The table lists the density, mean nearest-neighbour distance and band gap of 6 crystals of four elements, calculated with LDA in GPAW. The mean atomic mass in the table was obtained from the chemical formula and was not a result of the calculations.

| crystal | structure | density (g/cm³) | mean nearest-neighbour distance (Å) | mean atomic mass (u) | band gap (eV) |
|---|---|---|---|---|---|
| Al2In2As3P | Cm | 4.7 | 2.46 | 67 | 0.70 |
| In2SiGeO7 | Cm | 5.5 | 1.76 | 40 | 2.60 |
| MgZn2CdO4 | Pmm2 | 5.6 | 1.97 | 41 | 0.77 |
| YScIn2N4 | Pmm2 | 7.1 | 2.27 | 52 | 1.59 |
| SnPbTeS | P4/mmm | 7.2 | 3.02 | 121 | 0.00 |
| LuYPt2Sb2 | P-4m2 | 11.2 | 2.78 | 150 | 0.29 |

Of the crystals in the table, SnPbTeS had the largest mean nearest-neighbour distance (3.02 Å) and In2SiGeO7 the smallest mean nearest-neighbour distance (1.76 Å). Crystals with a larger mean nearest-neighbour distance generally had a smaller band gap, although the trend was not strict. The trend was broken by YScIn2N4 and MgZn2CdO4: although the mean nearest-neighbour distance was larger for YScIn2N4 (2.27 Å) than for MgZn2CdO4 (1.97 Å), the band gap of YScIn2N4 was larger, at 1.59 eV against 0.77 eV. Band gaps calculated with LDA are usually smaller than measured ones. With LDA, volumes usually come out slightly below measured values, and densities correspondingly slightly above. The calculations say nothing about whether each of these crystals can be prepared. Some have only been proposed in theory.